The table below lists band gap, lattice parameter b and lattice parameter a for 6 crystals of space group P2 that contain sulfur. These are calculated values, obtained with PBE using GPAW 26.7.0. The mean atomic mass in the table is not a calculated result. It follows directly from the formula.

```
crystal       band gap (eV)  b (Å)   a (Å)  mean atomic mass (u)
TaCu2AgTe2S2            1.3  5.799  5.8231                  91.9
SiGePbS6                0.3  7.414  6.6555                  55.6
WSiGeS6                 0.3  7.383  6.2447                  53.0
HfSiGeS6                1.4  7.497  6.5454                  52.4
SiSnS4                  1.5  5.926  7.0922                  45.8
ZrSiGeS6                1.4  7.526  6.5393                  42.7
```

Crystals with a larger band gap tend to have a lower mean atomic mass, though this is a tendency rather than a strict rule. An example that does not fit is TaCu2AgTe2S2 against WSiGeS6: 1.3 eV against 0.3 eV in band gap, but 91.9 u against 53.0 u in mean atomic mass, so the mean atomic mass of TaCu2AgTe2S2 is higher.